Worked example: formation energy and volume per atom of crystals of space group P2/m

The table holds calculated formation energy and volume per atom for 9 crystals of space group P2/m. The method was LDA, and the program was SIESTA. The mean atomic mass does not come from the calculations. It is found from the formula alone.

| crystal | mean atomic mass (u) | formation energy (eV/atom) | volume per atom (Å³) |
|---|---|---|---|
| HfNb7N8 | 58.8 | -1.75 | 10.51 |
| ZrHf2TiS8 | 62.7 | -1.75 | 19.91 |
| TaNb3Se8 | 91.0 | -0.70 | 21.13 |
| TaNbC | 95.3 | -0.61 | 13.45 |
| WGeSe4 | 95.4 | -0.24 | 21.65 |
| In2NiAg | 99.1 | -0.06 | 18.78 |
| HfPtSe2S2 | 99.3 | -0.96 | 20.74 |
| Pb8Se5S3 | 134.3 | -0.63 | 27.19 |
| BiSbTe3 | 142.7 | -0.17 | 32.31 |

The volume per atom and the mean atomic mass mostly rise together. A crystal with a larger volume per atom usually has a higher mean atomic mass. TaNb3Se8 has a larger volume per atom than In2NiAg (21.13 Å³ against 18.78 Å³). Yet its mean atomic mass is lower: 91.0 u against 99.1 u. Another exception is ZrHf2TiS8 compared with TaNbC. Its volume per atom is larger: 19.91 Å³, while TaNbC has 13.45 Å³. Still, its mean atomic mass of 62.7 u is lower than the 95.3 u of TaNbC. Now group the crystals. Those that contain niobium number 3. Their volume per atom averages 15.03 Å³, against 23.43 Å³ for the others. Of all the crystals, BiSbTe3 has the largest volume per atom. It is 32.31 Å³. At the other end stands HfNb7N8, with 10.51 Å³.